# Crystals of the Cu3Au type: lattice parameter a and density

For 16 crystals of the Cu3Au type I calculated the lattice parameter a and density with PBE, using VASP 6.6.1, and collected the results below. No calculation is behind the mean atomic mass. It is read off the formula.

```json
[
  {"crystal": "RePb3", "a (Å)": 4.65, "mean atomic mass (u)": 202, "density (g/cm³)": 13.3},
  {"crystal": "Hf3Re", "a (Å)": 4.30, "mean atomic mass (u)": 180, "density (g/cm³)": 15.1},
  {"crystal": "Dy3Hf", "a (Å)": 4.74, "mean atomic mass (u)": 166, "density (g/cm³)": 10.4},
  {"crystal": "Ba3Re", "a (Å)": 5.25, "mean atomic mass (u)": 150, "density (g/cm³)": 6.9},
  {"crystal": "KHf3", "a (Å)": 4.64, "mean atomic mass (u)": 144, "density (g/cm³)": 9.5},
  {"crystal": "PtSn3", "a (Å)": 4.54, "mean atomic mass (u)": 138, "density (g/cm³)": 9.8},
  {"crystal": "Pr3Mo", "a (Å)": 4.87, "mean atomic mass (u)": 130, "density (g/cm³)": 7.5},
  {"crystal": "TaAg3", "a (Å)": 4.16, "mean atomic mass (u)": 126, "density (g/cm³)": 11.6},
  {"crystal": "Sn3S", "a (Å)": 4.68, "mean atomic mass (u)": 97, "density (g/cm³)": 6.3},
  {"crystal": "SrMo3", "a (Å)": 4.29, "mean atomic mass (u)": 94, "density (g/cm³)": 7.9},
  {"crystal": "TiPd3", "a (Å)": 3.93, "mean atomic mass (u)": 92, "density (g/cm³)": 10.1},
  {"crystal": "Zn3P", "a (Å)": 3.97, "mean atomic mass (u)": 57, "density (g/cm³)": 6.0},
  {"crystal": "BeGe3", "a (Å)": 4.06, "mean atomic mass (u)": 57, "density (g/cm³)": 5.5},
  {"crystal": "SnS3", "a (Å)": 4.28, "mean atomic mass (u)": 54, "density (g/cm³)": 4.5},
  {"crystal": "V3H", "a (Å)": 3.59, "mean atomic mass (u)": 38, "density (g/cm³)": 5.5},
  {"crystal": "Li3Ti", "a (Å)": 4.13, "mean atomic mass (u)": 17, "density (g/cm³)": 1.6}
]
```

The lattice parameter a runs from 3.59 Å for V3H up to 5.25 Å for Ba3Re. Crystals with a higher mean atomic mass mostly have a larger lattice parameter a as well, though not in every case.

Hf3Re and Pr3Mo go against this. Hf3Re has the higher mean atomic mass of the two (180 u against 130 u), yet its lattice parameter a is smaller: 4.30 Å against 4.87 Å. Splitting the table: 3 crystals contain rhenium, and their mean lattice parameter a is 4.73 Å, against 4.30 Å for the remaining ones. Measured volumes are usually a little smaller than those from PBE, so measured densities tend to be a bit higher.